Here we give the band gap, elastic constant C44 and minimum optical phonon frequency of 11 crystals of three elements. The values come from LDA calculations in CP2K.

| crystal | band gap (eV) | C44 (GPa) | min. optical phonon at Γ (cm⁻¹) |
|---|---|---|---|
| Ca2PBr (P-6m2) | 1.316 | 19.25 | 93.0 |
| GeSn2C (P-4m2) | 0.000 | 63.30 | 81.7 |
| Mo4Te7Se (P3m1) | 0.357 | 20.80 | 17.6 |
| Si2PbC3 (I-4m2) | 1.151 | 172.86 | 165.8 |
| PbTiO3 (P4mm) | 1.524 | 62.59 | 79.7 |
| InTlTe3 (R3m) | 0.000 | 6.40 | 41.4 |
| GaIn3H12 (R-3m) | 0.000 | 21.26 | 43.0 |
| GaCuS2 (P6_3/mmc) | 0.334 | 4.01 | 10.7 |
| Al2PN (P3m1) | 0.000 | 54.28 | 149.7 |
| BAsO4 (I-4) | 4.919 | 53.82 | 213.9 |
| Al2Ge2Te5 (P-3m1) | 0.000 | 13.31 | -46.2 |

Crystals with a higher minimum optical phonon frequency mostly have a higher elastic constant C44 as well. There are exceptions. Compare BAsO4 and GeSn2C: minimum optical phonon frequency 213.9 cm⁻¹ and 81.7 cm⁻¹, elastic constant C44 53.82 GPa and 63.30 GPa. Here the crystal with the higher minimum optical phonon frequency has the lower elastic constant C44, against the trend. Of all crystals here, Si2PbC3 has the highest elastic constant C44. Its value is 172.86 GPa. The lowest elastic constant C44 belongs to GaCuS2, with 4.01 GPa.

With LDA, calculated band gaps usually come out smaller than measured band gaps. Imaginary phonon frequencies are written here as negative numbers. If a structure has one, it is not stable in this form.